The following table collects the shear modulus and minimum direct gap for 7 crystals of two elements. Every entry comes from a calculation with N12 in VASP 6.6.1.

| crystal | structure | shear modulus (GPa) | minimum direct gap (eV) |
|---|---|---|---|
| K2O | rutile | 8 | 0.7 |
| CaS2 | Immm | 16 | 1.8 |
| SrO | zinc blende | 16 | 3.5 |
| SrO | P6_3/mmc | 28 | 2.8 |
| BaO | rock salt | 37 | 2.2 |
| SrO | rock salt | 59 | 3.5 |
| BeO | rock salt | 190 | 9.1 |

If we sort by shear modulus, BeO comes out on top with 190 GPa and K2O ends up last with 8 GPa. As a rule, shear modulus and minimum direct gap move together in this table. A higher shear modulus tends to come with a larger minimum direct gap, though not in every case. A departure from this is found for BaO and SrO (zinc blende). Although the shear modulus of BaO is higher (37 GPa versus 16 GPa), its minimum direct gap is smaller (2.2 eV versus 3.5 eV).